The following table gives calculated values for the minimum direct gap and electron affinity of 17 films with (11-20) faces. All values come from PBEsol calculations performed in GPAW 26.7.0.

```
crystal,crystal structure,film,minimum direct gap (eV),electron affinity (eV)
LiAgCl2(11-20),R3m,8.0 Å,2.790,3.8
MgZnCd2S4(11-20),P3m1,4.0 Å,2.760,3.6
TaNbAg2O6(11-20),R-3,5.5 Å,2.426,3.5
Hg2PBr(11-20),R3m,4.3 Å,2.269,3.9
Al2CS(11-20),P3m1,3.4 Å,2.150,3.5
Cd2TeS(11-20),R3m,4.4 Å,2.064,3.6
SiGeSn(11-20),P3m1,"4.2 Å, H-capped",1.937,3.1
GaCuS2(11-20),P3m1,3.7 Å,1.898,3.7
GeSn(11-20),P3m1,"4.3 Å, H-capped",1.828,3.4
SiSnC(11-20),P3m1,3.6 Å,1.241,4.1
AlIn2As3(11-20),P3m1,8.4 Å,1.149,4.0
Al2GaSb3(11-20),P3m1,8.7 Å,1.068,4.2
NaSbTe2(11-20),R-3m,10.9 Å,0.535,4.0
Al2TeC(11-20),R3m,12.7 Å,0.502,4.1
AlInSbAs(11-20),R3m,6.5 Å,0.417,4.8
Y2Ni2BiSb(11-20),R3m,4.5 Å,0.328,3.2
CaLi4MgSi2(11-20),R3m,11.2 Å,0.208,3.4
```

No clear relation between the electron affinity and the minimum direct gap appears in this table.